PBEsol+D3 calculations performed in SIESTA 5.4.2 provide the minimum direct gaps of the 15 crystals that contain silicon collected here. All values refer to crystal structures that had been relaxed with r2SCAN in an earlier step. Of the quantities in the table, the mean atomic mass alone is fixed by the formula and is not a calculated result.

```
crystal,structure,mean atomic mass (u),minimum direct gap (eV)
SnSiO4,P2,35.1,2.119
Sr3Si2As4,C2/c,68.7,0.967
Al2SiO5,P-1,20.3,5.746
SiC,R3m,20.0,3.009
La3SiI5,P-1,119.9,0.400
Sr3Si2P4,C2/c,49.2,1.056
InSiCN,P3m1,42.2,1.627
SiGeSn2O8,Pmmm,38.8,0.916
GaSiCN,P3m1,31.0,2.909
Ag4SiGeS6,P1,60.4,0.913
AlSiCN,P3m1,20.3,4.279
SiGe2SnO8,C2/m,35.0,1.709
Si3GeO8,C2,23.7,4.857
Sr3Si2Sb4,C2/c,89.6,0.567
SiCO4,I4_1md,17.3,4.845
```

The largest minimum direct gap in the table belongs to Al2SiO5 (5.746 eV), the smallest minimum direct gap to La3SiI5 (0.400 eV). A higher mean atomic mass is, for most entries, accompanied by a smaller minimum direct gap. This does not apply to every pair. Si3GeO8 has a higher mean atomic mass than SiC (23.7 u and 20.0 u) and nevertheless a larger minimum direct gap (4.857 eV and 3.009 eV). For Sr3Si2P4 1.056 eV, Sr3Si2As4 0.967 eV, Sr3Si2Sb4 0.567 eV, where only one element changes down a group, each step brings a drop in the minimum direct gap. Although the mean atomic mass of Al2SiO5, 20.3 u, is almost equal to that of SiC, 20.0 u, their minimum direct gaps differ clearly, at 5.746 eV and 3.009 eV.